Crystals of space group R-3m that contain tin: mean nearest-neighbour distance, elastic constant C13 and formation energy

The following table presents calculated values of the mean nearest-neighbour distance, elastic constant C13 and formation energy for 9 crystals of space group R-3m that contain tin. The calculations were performed in MACE 0.3.16 with MACE-MPA-0.

| crystal | mean nearest-neighbour distance (Å) | C13 (GPa) | formation energy (eV/atom) |
|---|---|---|---|
| Ni4CuAuSn2 | 2.5655 | 107 | −0.12 |
| Ge3Sn3N8 | 1.9977 | 105 | 0.13 |
| Cu3Au3Sn2 | 2.7544 | 80 | 0.02 |
| Ca8ZnSnO10 | 2.3914 | 61 | −2.70 |
| Ge3Sn3P8 | 2.4741 | 50 | 0.20 |
| Ge3Sn3As8 | 2.6035 | 42 | 0.14 |
| MgCd2Ag4Sn | 2.8863 | 40 | −0.08 |
| BaSnTe2 | 3.3271 | 25 | −1.00 |
| Sn8Sb4BrCl3 | 3.0982 | 25 | −0.31 |

Crystals with a larger mean nearest-neighbour distance tend to have a lower elastic constant C13, although the relation is not strict. The tendency does not hold for Ni4CuAuSn2 and Ca8ZnSnO10. The mean nearest-neighbour distance is 2.5655 Å for Ni4CuAuSn2 and 2.3914 Å for Ca8ZnSnO10, but the elastic constant C13 of Ni4CuAuSn2, 107 GPa, is higher than the 61 GPa of Ca8ZnSnO10. In the sequence Ge3Sn3N8 105 GPa, Ge3Sn3P8 50 GPa, Ge3Sn3As8 42 GPa, where only one element changes down a group, each step brings a fall in the elastic constant C13.

These results do not indicate whether all of the crystals can be made. Some of them remain purely theoretical.